Results for crystals of space group C2/c: formation energy and band gap

This memo collects calculated formation energy and band gap for 16 crystals of space group C2/c. The calculations were run with PBEsol in the unnamed plane-wave code.

```
crystal    formation energy (eV/atom)  band gap (eV)
Sc2GeO5                         -2.95           4.23
Sr2ScBiO6                       -2.52           1.93
V2O5                            -2.30           1.32
Ti2CrN3                         -1.45           0.00
KAgGeO3                         -1.31           0.87
ScAsS2                          -1.02           0.00
KSbS2                           -0.76           1.36
TiSiGe                          -0.58           0.00
Sr2ZnPd2                        -0.57           0.00
Co5B2                           -0.23           0.00
AlCo2Cu                         -0.10           0.00
In2AuSb2                        -0.08           0.00
FeNi                             0.00           0.00
AgAuPt                           0.01           0.00
AuSb4                            0.05           0.00
SiSn                             0.15           0.00
```

The formation energy ranges from -2.95 eV/atom for Sc2GeO5 to 0.15 eV/atom for SiSn. The formation energy and the band gap mostly move in opposite directions. A crystal with a higher formation energy usually has a smaller band gap. Comparing KSbS2 with Ti2CrN3 shows an exception. The formation energy of KSbS2 is higher (-0.76 eV/atom against -1.45 eV/atom), while its band gap is larger (1.36 eV against 0.00 eV). Splitting the table by whether the crystals contain oxygen gives 4 crystals with a mean formation energy of -2.27 eV/atom, and a mean of -0.38 eV/atom for the rest.